Films that contain oxygen: calculated surface energy and mean nearest-neighbour distance

The table below lists surface energy and mean nearest-neighbour distance for 9 films that contain oxygen. All values were calculated with MACE-MPA-0 in MACE.

| crystal | crystal structure | film | surface energy (J/m²) | mean nearest-neighbour distance (Å) |
|---|---|---|---|---|
| CuO(10-10) | wurtzite | 5.3 Å | 0.41 | 1.851 |
| TiRuO4(100) | P-42_1m | 4.7 Å | 0.92 | 1.857 |
| Li2TaNbO6(010) | Amm2 | 9.8 Å | 0.31 | 1.914 |
| MgZnO2(11-20) | R3m | 8.2 Å | 1.15 | 1.943 |
| ZnCdO2(11-20) | P3m1 | 6.8 Å | 0.61 | 2.001 |
| LaTaO4(010) | Cmc2_1 | 7.3 Å | 0.68 | 2.037 |
| BaSb2O6(11-20) | P-31m | 10.8 Å | 0.95 | 2.056 |
| Y2HfO5(001) | Cmcm | 16.1 Å | 1.32 | 2.117 |
| CeRuPO(100) | P4/nmm | 7.9 Å | 1.43 | 2.263 |

At the two ends of the surface energy range sit CeRuPO(100), with 1.43 J/m², and Li2TaNbO6(010), with 0.31 J/m². As a general tendency, the mean nearest-neighbour distance is larger in crystals whose surface energy is higher. Compare TiRuO4(100) and ZnCdO2(11-20): the surface energy is higher for TiRuO4(100) (0.92 J/m² against 0.61 J/m²), while the mean nearest-neighbour distance of TiRuO4(100) is smaller (1.857 Å against 2.001 Å).